Reading a table of work function and density of states near the Fermi level for single layers

Here we look at 10 single layers. For each one, the work function and density of states near the Fermi level were computed with PBE+D3(BJ), using Quantum ESPRESSO, and the results are collected in the table.

```
crystal,work function (eV),DOS within 0.2 eV of the Fermi level (states/eV per atom)
LaI2,3.819,0.4
LaBr2,4.043,1.5
GeSe2,5.548,0.3
AlSb,4.080,0.5
SbP2,3.990,0.3
B2TeS2,3.658,0.3
LaCI,4.581,0.3
Al2GeI2,4.499,0.2
CuSe,5.558,0.6
Ca2CuBr2O2,5.464,0.1
```

If you look for a link between work function and density of states near the Fermi level here, you will not find a clear one. For work function, the table runs from 3.658 eV for B2TeS2 up to 5.558 eV for CuSe. For LaBr2, the work function is 4.043 eV and the density of states near the Fermi level is 1.5 states/eV per atom. For SbP2, the work function is 3.990 eV, close to that of LaBr2, but the density of states near the Fermi level is 0.3 states/eV per atom.